# Distance to the site's neighbours and substitution energy of selenium-doped crystals

Here are 17 selenium-doped crystals. The distance to the site's neighbours and substitution energy in each row come from SevenNet-l3i5 calculations run in SevenNet.

| crystal | crystal structure | defect | mean distance to neighbours (Å) | substitution energy (eV) |
|---|---|---|---|---|
| SrTiO3 | I4/mcm | Se-doped, cell of 40 atoms | 2.03 | 8.9 |
| InN | wurtzite | Se-doped, cell of 48 atoms | 2.04 | 3.3 |
| AlB3As2P2 | R3m | Se-doped, cell of 32 atoms | 2.17 | -0.1 |
| Si3N4 | P6_3/m | Se-doped, cell of 28 atoms | 2.26 | 5.2 |
| YGaO3 | P6_3cm | Se-doped, cell of 30 atoms | 2.31 | 4.0 |
| TiN | rock salt | Se-doped, cell of 32 atoms | 2.37 | 4.3 |
| ZnO | rock salt | Se-doped, cell of 54 atoms | 2.39 | 3.8 |
| TiAl2O5 | Cmcm | Se-doped, cell of 48 atoms | 2.41 | 5.5 |
| MgZn2Cd2S5 | R3m | Se-doped, cell of 40 atoms | 2.53 | 0.4 |
| ZrN | rock salt | Se-doped, cell of 54 atoms | 2.54 | 3.3 |
| WTe2 | – | Se-doped, sheet, cell of 36 atoms | 2.56 | -0.9 |
| AlInSbP | R3m | Se-doped, cell of 28 atoms | 2.73 | -0.2 |
| Cd3HgTe4 | R3m | Se-doped, cell of 32 atoms | 2.74 | -0.2 |
| La6In2CO | P4/mmm | Se-doped, cell of 40 atoms | 2.89 | 2.9 |
| PbTe | rock salt | Se-doped, cell of 32 atoms | 3.19 | -0.2 |
| HfIN | – | Se-doped, sheet, cell of 24 atoms | 3.31 | 0.2 |
| Ca3SbN | Pm-3m | Se-doped, cell of 35 atoms | 3.45 | -0.7 |

Crystals with a higher substitution energy mostly have a smaller distance to the site's neighbours. Compare Se-doped TiAl2O5 and Se-doped InN. The substitution energy of Se-doped TiAl2O5 is higher, 5.5 eV against 3.3 eV, but its distance to the site's neighbours is larger: 2.41 Å against 2.04 Å. Averaged over the 3 crystals that contain titanium, the substitution energy is 6.2 eV. Over the remaining ones it is 1.5 eV.

Defect energies refer to neutral defects, with atoms exchanged against the pure elements.